## Lattice parameter a and density of crystals of space group P4/nmm that contain nitrogen

The rows hold 9 crystals of space group P4/nmm that contain nitrogen. Their lattice parameter a and density are calculated values, obtained with PET-MAD-S 1.6 in UPET 0.3.1. The mean atomic masses need no calculation. The formulas fix them.

| crystal | a (Å) | density (g/cm³) | mean atomic mass (u) |
|---|---|---|---|
| LaNiBN | 3.68 | 7.167 | 55.6 |
| Hf2CN | 3.24 | 13.151 | 95.7 |
| TaNbN | 3.12 | 12.224 | 96.0 |
| TaVN | 3.05 | 11.789 | 82.0 |
| NbCrN | 3.01 | 7.870 | 53.0 |
| NbAlN | 2.92 | 5.609 | 44.6 |
| TaAlN | 2.91 | 9.435 | 74.0 |
| VAlN | 2.89 | 4.640 | 30.6 |
| VN | 2.87 | 6.254 | 32.5 |

Where the mean atomic mass is higher, the lattice parameter a is mostly larger too. One exception is TaNbN. Its mean atomic mass is higher than that of LaNiBN, 96.0 u against 55.6 u. Yet its lattice parameter a is smaller, 3.12 Å against 3.68 Å.

At the top for lattice parameter a stands LaNiBN, with 3.68 Å. At the bottom stands VN, with 2.87 Å. Down one group of the periodic table: VAlN 2.89 Å, NbAlN 2.92 Å, TaAlN 2.91 Å. The lattice parameter a does not change in one direction throughout. Split the table. The 3 crystals that contain aluminium average 2.91 Å in lattice parameter a, the remaining ones 3.16 Å.